The values in the following table, the work function and density of states near the Fermi level of 8 films with (001) faces, were obtained from r2SCAN calculations in VASP. The calculations use crystal structures that had already been relaxed with another method, PBEsol.

| crystal | crystal structure | film | work function (eV) | DOS within 0.2 eV of the Fermi level (states/eV per atom) |
|---|---|---|---|---|
| RhRu2(001) | Cmcm | 8.5 Å | 5.1 | 1.166 |
| Mg2Ag(001) | – | 10 Å, Mg at the surface | 3.4 | 0.296 |
| Ti2Si3Ge(001) | P2/c | 6.4 Å | 3.9 | 0.767 |
| Ir(001) | fcc | 7.7 Å | 5.7 | 1.452 |
| TiSi2(001) | Fddd | 12.7 Å | 3.7 | 0.518 |
| ZrSi2(001) | Cmcm | 9.1 Å | 4.4 | 0.361 |
| Hf3Co2Ge3(001) | Cmcm | 19.7 Å | 4.6 | 0.626 |
| ScSe(001) | rock salt | 5.4 Å | 3.3 | 0.478 |

The work function and the density of states near the Fermi level largely go together: a larger work function usually comes with a higher density of states near the Fermi level. One exception is ZrSi2(001), which has a larger work function than TiSi2(001) (4.4 eV against 3.7 eV) but a lower density of states near the Fermi level (0.361 states/eV per atom against 0.518 states/eV per atom). Among these crystals, Mg2Ag(001) has the lowest density of states near the Fermi level, 0.296 states/eV per atom, and Ir(001) the highest, 1.452 states/eV per atom.